We calculated surface energy and density of states near the Fermi level for 9 films with (010) faces with PBEsol, using Quantum ESPRESSO. The table gives the results.

```
crystal        crystal structure   film  surface energy (J/m²)  DOS within 0.2 eV of the Fermi level (states/eV per atom)
Ru2P(010)                   Pnma  5.8 Å                  2.450                                                        1.1
AlRu3(010)                  Immm  8.6 Å                  2.161                                                        1.1
AgS(010)                    C2/c  4.2 Å                  0.789                                                        0.8
CoNiB2(010)                 Amm2  5.8 Å                  3.176                                                        0.7
Ta3CN2(010)                 Amm2  9.1 Å                  3.500                                                        0.5
NiPtSiGe(010)             P2_1/m  7.0 Å                  1.714                                                        0.4
Zr3MoC4(010)                C2/m  8.1 Å                  3.041                                                        0.3
CoB4(010)                   Pnnm  5.3 Å                  3.483                                                        0.3
ZrP2(010)                   Pnma  5.2 Å                  1.461                                                        0.2
```

There is no evident relation between the surface energy and the density of states near the Fermi level among the crystals listed.